For 14 point defects in crystals that contain nitrogen we computed the density of states near the Fermi level, change in volume per atom and distance to the site's neighbours at the PBEsol level in VASP. The results are given in the following table.

| crystal | crystal structure | defect | DOS within 0.4 eV of the Fermi level (states/eV per atom) | change in volume (%) | mean distance to neighbours (Å) |
|---|---|---|---|---|---|
| Ga4PN3 | P3m1 | Zn-doped, cell of 32 atoms | 0.1 | -0.465 | 2.035 |
| Ti3NbN4 | Cmmm | 25% C | 0.4 | 1.510 | 2.117 |
| Ti2CN | R-3m | 6.25% W | 0.3 | 0.386 | 2.132 |
| Nb2N | P-31m | 5.56% Ta | 0.4 | 0.001 | 2.140 |
| WMo3N4 | P-6m2 | B-doped, cell of 32 atoms | 0.4 | 0.621 | 2.181 |
| Zr2Hf2TiN5 | R-3m | 25% Ta | 0.3 | -1.281 | 2.200 |
| ScTaN2 | P6_3/mmc | O-doped, cell of 32 atoms | 0.2 | 0.131 | 2.233 |
| Ti5In2CoN2 | I4/mmm | 20% Zr | 0.9 | 4.472 | 2.254 |
| ZrHf2TiN4 | Cmmm | 25% O | 0.4 | 0.208 | 2.286 |
| TaNbN | Cm | 16.7% S | 0.5 | 4.972 | 2.328 |
| Ti6CN5 | P2/m | 20% P | 0.4 | 9.746 | 2.351 |
| Hf2Nb2CN3 | Pm | Bi-doped, cell of 32 atoms | 0.3 | 3.300 | 2.374 |
| TaNb3N4 | Imm2 | 16.7% Bi | 0.2 | 5.057 | 2.416 |
| HfTiN | Cmmm | 12.5% Pb | 0.5 | 1.859 | 2.498 |

As a rule of thumb for this table, the larger the distance to the site's neighbours, the larger the change in volume per atom, although the trend is not strict. One exception is Zr2Hf2TiN5 with 25% Ta compared with Ti3NbN4 with 25% C: Zr2Hf2TiN5 with 25% Ta has the larger distance to the site's neighbours of the two (2.200 Å against 2.117 Å), yet its change in volume per atom is smaller (-1.281 % against 1.510 %).